Using GPAW and PBE, we determined the density of states near the Fermi level and net spin moment per atom of 11 crystals of space group P-6m2. The table summarizes these results. The calculations were carried out on structures relaxed with PBE+D3(BJ).

| crystal | DOS within 0.2 eV of the Fermi level (states/eV per atom) | net moment per atom (μB) |
|---|---|---|
| ReTeSe | 0.86 | 0.102 |
| VReSe4 | 0.82 | 0.119 |
| MoPF | 0.78 | 0.085 |
| MoSbF | 0.77 | 0.337 |
| MoAsF | 0.76 | 0.110 |
| NbVSe2S2 | 0.73 | 0.148 |
| VGaSe2S2 | 0.69 | 0.215 |
| VInTe2Se2 | 0.64 | 0.201 |
| TaFeS4 | 0.63 | 0.235 |
| NbVS4 | 0.62 | 0.154 |
| ReMoTe4 | 0.59 | 0.070 |

We found no systematic connection between the net spin moment per atom and the density of states near the Fermi level here. Replacing one element by the next heavier member of its group increased the net spin moment per atom at each step: MoPF 0.085 μB, MoAsF 0.110 μB, MoSbF 0.337 μB. For the 3 crystals that contain rhenium, the mean net spin moment per atom came to 0.097 μB. For the remaining crystals it came to 0.186 μB.